### Elastic constant C33, Debye temperature and minimum direct gap for a set of crystals that contain arsenic

For 11 crystals that contain arsenic, we collect here the elastic constant C33, Debye temperature and minimum direct gap as obtained from PBE calculations carried out in VASP.

```
crystal	C33 (GPa)	elastic Debye temperature (K)	minimum direct gap (eV)
BAs (wurtzite)	356.64	676	2.051
Al2Ga4As3P3 (P3m1)	156.10	387	0.812
AlAs (wurtzite)	140.65	378	1.681
Ga2AsP (P-4m2)	112.04	370	0.806
Al4SbAs2P (P3m1)	136.94	368	0.428
Al4Sb2AsP (P-42m)	92.59	345	0.648
Ga3AlAs4 (P3m1)	139.52	334	0.408
Al3GaIn2As6 (P3m1)	126.66	304	0.231
Al2Ga3Sb2As3 (I-4m2)	87.55	303	0.180
Al2Ga2Sb3As (R3m)	100.78	279	0.162
Mg2AsI (R3m)	12.57	164	0.723
```

- Among these crystals, BAs has the largest minimum direct gap, at 2.051 eV, while Al2Ga2Sb3As has the smallest, at 0.162 eV.
- In most cases, a crystal with a higher Debye temperature than another also has a larger minimum direct gap.
- Among the departures from this tendency is Ga3AlAs4. Its Debye temperature of 334 K exceeds the 164 K of Mg2AsI, whereas its minimum direct gap (0.408 eV) is smaller than the 0.723 eV found for Mg2AsI.
- If we separate the 6 crystals that contain gallium from the rest, their mean minimum direct gap is 0.433 eV, against 1.106 eV for the others.

The calculations leave open whether all of these crystals can be made. Several exist, so far, only on paper.